This exercise uses 7 crystals of space group P-43m. Their formation energy and density come from calculations with LAK in VASP.

| crystal | formation energy (eV/atom) | density (g/cm³) |
|---|---|---|
| Ga4As3P | −0.504 | 4.784 |
| Li8AlGa3Rh4 | −0.491 | 5.342 |
| Sn3C5 | 1.227 | 6.471 |
| Be4Se3S | −0.942 | 3.765 |
| In4As3P | −0.455 | 5.101 |
| Li8Al3GaRh4 | −0.492 | 4.713 |
| Al4As3P | −0.624 | 3.310 |

Sort the crystals by density. The formation energy then mostly grows as well. So a higher density tends to mean a higher formation energy. The trend fails for Ga4As3P and Li8Al3GaRh4. Their density values are 4.784 g/cm³ and 4.713 g/cm³. Their formation energy values are −0.504 eV/atom and −0.492 eV/atom. The formation energy of Ga4As3P is lower, although its density is higher. The series Al4As3P 3.310 g/cm³, Ga4As3P 4.784 g/cm³, In4As3P 5.101 g/cm³ changes one element down a group. The density increases at each step. Sn3C5 has the highest density in the table, 6.471 g/cm³. The lowest density belongs to Al4As3P, with 3.310 g/cm³.